Computed volumes per atom for crystals of space group I4mm

For 8 crystals of space group I4mm, the table lists volumes per atom. These are calculated values, obtained with PBEsol in VASP 6.6.1. The mean atomic mass follows from the formula alone and needs no calculation of this kind.

\begin{tabular}{lrr}
\hline
crystal & mean atomic mass (u) & volume per atom (Å³) \\
\hline
HCl & 18.2 & 20.27 \\
NiSi & 43.4 & 11.46 \\
InP & 72.9 & 20.34 \\
LaIrSi3 & 83.1 & 17.79 \\
LaAl3Au & 83.4 & 20.43 \\
LaRhGe3 & 91.9 & 19.39 \\
CdSe & 95.7 & 24.14 \\
Sn3Se & 108.8 & 24.48 \\
\hline
\end{tabular}

On the whole, crystals with a higher mean atomic mass also have a larger volume per atom, though not without exceptions. There are exceptions, such as LaIrSi3 compared with HCl. The mean atomic mass is higher for LaIrSi3, at 83.1 u rather than 18.2 u, and yet the volume per atom is smaller, at 17.79 Å³ rather than 20.27 Å³. The same happens with LaRhGe3 and InP. LaRhGe3 has the higher mean atomic mass, at 91.9 u compared with 72.9 u, and yet its volume per atom is smaller, at 19.39 Å³ compared with 20.34 Å³ for InP. Sn3Se has the largest volume per atom in the table, at 24.48 Å³, and NiSi the smallest, at 11.46 Å³.